We calculate volume per atom, density of states near the Fermi level and net spin moment per atom for 13 crystals of three elements with PBE, running VASP, and list the results below. The mean atomic mass is not a calculated result. It follows directly from the formula.

| crystal | structure | volume per atom (Å³) | DOS within 0.2 eV of the Fermi level (states/eV per atom) | mean atomic mass (u) | net moment per atom (μB) |
|---|---|---|---|---|---|
| VBrN | Cmmm | 15.297 | 0.418 | 48.3 | 0.19 |
| MnCrP2 | P-3m1 | 12.405 | 0.614 | 42.2 | 0.34 |
| NbCrC2 | R-3m | 10.048 | 0.523 | 42.2 | 0.43 |
| FeMoB2 | I4_1md | 9.373 | 0.455 | 43.4 | 0.44 |
| FePb2O3 | Immm | 15.871 | 0.371 | 86.4 | 0.52 |
| GaFeO3 | cubic perovskite | 10.431 | 0.367 | 34.7 | 0.53 |
| FePtB | Fmmm | 11.082 | 0.608 | 87.2 | 0.84 |
| Mn2HN | R-3m | 7.627 | 0.473 | 31.2 | 0.92 |
| Co3Ni3Pd2 | Pm | 12.187 | 1.291 | 70.7 | 1.02 |
| FeCoNi2 | P4mm | 11.108 | 0.999 | 58.0 | 1.37 |
| Mn3Co2Pt5 | P2/m | 14.280 | 0.827 | 125.8 | 1.65 |
| Mn2NiAu | P4/mmm | 14.491 | 0.691 | 91.4 | 2.12 |
| Fe2CoRh | Cmcm | 12.565 | 0.913 | 68.4 | 2.14 |

We see a general tendency for a higher density of states near the Fermi level to go with a larger net spin moment per atom. Not every pair follows the pattern. For MnCrP2 and GaFeO3, the densities of states near the Fermi level are 0.614 states/eV per atom and 0.367 states/eV per atom, so MnCrP2 has the higher density of states near the Fermi level, yet the net spin moments per atom are 0.34 μB and 0.53 μB, and the net spin moment per atom of MnCrP2 is the smaller one. One more counterexample comes from Co3Ni3Pd2 and Mn2NiAu. For density of states near the Fermi level, we get 1.291 states/eV per atom for Co3Ni3Pd2 and 0.691 states/eV per atom for Mn2NiAu. For net spin moment per atom, we get 1.02 μB for Co3Ni3Pd2 and 2.12 μB for Mn2NiAu. So Co3Ni3Pd2 has the higher density of states near the Fermi level but the smaller net spin moment per atom. Averaged over the 4 crystals that contain cobalt, the density of states near the Fermi level is 1.008 states/eV per atom, against 0.502 states/eV per atom for the rest. For the density of states near the Fermi level, Co3Ni3Pd2 leads the table with 1.291 states/eV per atom, and GaFeO3 comes last with 0.367 states/eV per atom.

PBE usually overestimates volumes slightly compared with measurement. The densities are therefore slightly too low.